**Table of calculated density, band gap and mean nearest-neighbour distance: crystals of space group R-3 that contain fluorine**

For 13 crystals of space group R-3 that contain fluorine, the density, band gap and mean nearest-neighbour distance were calculated with PBE, using CP2K. The results are given in the table below. Unlike the other columns, the mean atomic mass comes from the formula alone, not from the calculations. PBE generally underestimates band gaps compared with measurement.

\begin{tabular}{lrrrr}
\hline
crystal & density (g/cm³) & band gap (eV) & mean atomic mass (u) & mean nearest-neighbour distance (Å) \\
\hline
LiTaF3 & 7.367 & 0.3 & 49 & 1.9848 \\
InTlF6 & 5.395 & 2.5 & 54 & 2.1310 \\
BaPtF6 & 5.178 & 2.5 & 56 & 2.0621 \\
LiPtF6 & 4.922 & 0.0 & 40 & 1.9448 \\
ZnBiF6 & 4.706 & 0.0 & 49 & 2.0467 \\
LiNbF3 & 4.678 & 0.0 & 31 & 1.9836 \\
LiBiF6 & 4.600 & 2.5 & 41 & 2.0600 \\
CdSnF6 & 4.242 & 3.8 & 43 & 2.0402 \\
LiTaF6 & 3.981 & 6.4 & 38 & 1.9270 \\
RbAsF6 & 3.322 & 4.6 & 34 & 1.9513 \\
LiRuF6 & 3.281 & 1.2 & 28 & 1.9163 \\
BaTiF6 & 2.855 & 4.8 & 37 & 1.9873 \\
LiNbF6 & 2.790 & 5.2 & 27 & 1.9411 \\
\hline
\end{tabular}

The mean nearest-neighbour distance ranges from 1.9163 Å for LiRuF6 to 2.1310 Å for InTlF6. The mean atomic mass and the mean nearest-neighbour distance mostly move in the same direction. A crystal with a higher mean atomic mass usually also has a larger mean nearest-neighbour distance. Comparing LiTaF6 with LiNbF3 shows an exception. The mean atomic mass of LiTaF6 is higher (38 u against 31 u), while its mean nearest-neighbour distance is smaller (1.9270 Å against 1.9836 Å).